Each row holds one of 8 niobium-doped crystals that contain sulfur, with its change in volume per atom and distance to the site's neighbours as calculated by PBEsol in the unnamed plane-wave code.

```
crystal      crystal structure                      defect  change in volume (%)  mean distance to neighbours (Å)
Zr2HfSnS2O6               Fmm2  Nb-doped, cell of 24 atoms                -1.620                            1.928
CuInS2                   I-42d  Nb-doped, cell of 32 atoms                -0.723                            2.390
Cu2ZnSnS4                I-42m  Nb-doped, cell of 32 atoms                -0.677                            2.335
TiS2                  I4_1/amd  Nb-doped, cell of 24 atoms                -0.410                            2.442
TaAgS3                    Cmcm  Nb-doped, cell of 30 atoms                -0.027                            2.547
Ta3S5                       P1  Nb-doped, cell of 32 atoms                 0.192                            2.443
BaTiS4                    C2/c  Nb-doped, cell of 48 atoms                 0.235                            2.464
ZnS                     P6_3mc  Nb-doped, cell of 32 atoms                 1.438                            2.416
```

The distance to the site's neighbours ranges from 1.928 Å for Nb-doped Zr2HfSnS2O6 to 2.547 Å for Nb-doped TaAgS3. As a rule, though not without exceptions, the distance to the site's neighbours is larger where the change in volume per atom is larger. Compare Nb-doped ZnS with Nb-doped TaAgS3: Nb-doped ZnS has a larger change in volume per atom (1.438 % against -0.027 %), and still its distance to the site's neighbours is smaller (2.416 Å against 2.547 Å).